**Table of volume per atom and density of states near the Fermi level for crystals of space group Pmma**

The table below lists 12 crystals of space group Pmma with their volume per atom and density of states near the Fermi level, all calculated with PBEsol in GPAW 26.7.0.

```
crystal,volume per atom (Å³),DOS within 0.2 eV of the Fermi level (states/eV per atom)
FeNi,10.874,0.9
GeC,12.221,0.2
AlCu,13.071,0.2
IrMo,14.495,0.7
Re3W,14.948,0.9
Si3C,15.120,0.1
NbIr,15.595,1.0
AgMo,15.781,0.8
ZrTiGe2,17.117,0.5
CoAuSn2,19.204,0.5
CuAuSn2,20.552,0.4
SiSn,26.557,0.1
```

In this table the density of states near the Fermi level and the volume per atom show no clear relation. Averaged over the 3 entries that contain tin, the volume per atom is 22.104 Å³. The remaining crystals average 14.358 Å³.